Calculations with SevenNet-l3i5 in SevenNet 0.13.0 gave the maximum zone-centre phonon frequency without LO shift and minimum optical phonon frequency of 11 crystals that contain selenium shown in the table.

| crystal | structure | max. phonon at Γ, no LO shift (cm⁻¹) | min. optical phonon at Γ (cm⁻¹) |
|---|---|---|---|
| ZnPb5Se2S4 | C2/m | 254 | −96.28 |
| HgSnPb4Se6 | P-3m1 | 156 | 20.31 |
| Cd3PbTe2Se2 | Pm | 164 | 10.97 |
| ZrHf2TiSe8 | I-4 | 262 | −36.01 |
| HgSe | P3_221 | 216 | 18.79 |
| Zn4Te2SeS | P4/mmm | 179 | −117.11 |
| Tl3Se3N | R3m | 364 | −354.74 |
| Pb2SeS | Pmmn | 171 | −26.00 |
| KGdSeO | R3m | 329 | 81.40 |
| ZrSe2 | fluorite | 155 | 115.16 |
| MnBeSeS | Pmm2 | 516 | 102.31 |

Across the listed crystals, minimum optical phonon frequency and maximum zone-centre phonon frequency without LO shift vary without a clear connection. For the 4 entries that contain lead, the mean maximum zone-centre phonon frequency without LO shift is 186 cm⁻¹. It is 289 cm⁻¹ for all other entries. In the phonon tables, imaginary frequencies are listed as negative numbers. Any such entry indicates that the structure is not stable in this form.